## Calculated densities of states near the Fermi level for crystals that contain copper

This table covers 6 crystals that contain copper. It gives their densities of states near the Fermi level, calculated with revPBE. The program was SIESTA 5.4.2. Before these calculations, the structures were relaxed with PBEsol. The mean atomic mass is not a calculated result. It follows from the formula.

```
crystal  structure  mean atomic mass (u)  DOS within 0.2 eV of the Fermi level (states/eV per atom)
Ca2CuO3       Immm                  31.9                                                      0.116
CuPtW6        Pm-3                 170.2                                                      0.878
In4CuAg       I422                 105.1                                                      0.373
Al4CuRh       I422                  45.7                                                      0.376
Al2CuIr     P6_3mc                  77.4                                                      0.405
CuIr2       I4/mcm                 149.3                                                      1.380
```

CuIr2 has the highest density of states near the Fermi level in the table, 1.380 states/eV per atom. Ca2CuO3 has the lowest density of states near the Fermi level, 0.116 states/eV per atom. In most cases a higher density of states near the Fermi level goes with a higher mean atomic mass. This is a tendency, not a law. Not every pair fits. For Al4CuRh the density of states near the Fermi level is 0.376 states/eV per atom and the mean atomic mass is 45.7 u. For In4CuAg they are 0.373 states/eV per atom and 105.1 u. The mean atomic mass of Al4CuRh is lower, although its density of states near the Fermi level is higher. In4CuAg and Al4CuRh have nearly the same density of states near the Fermi level: 0.373 states/eV per atom and 0.376 states/eV per atom. Their mean atomic mass differs clearly: 105.1 u and 45.7 u.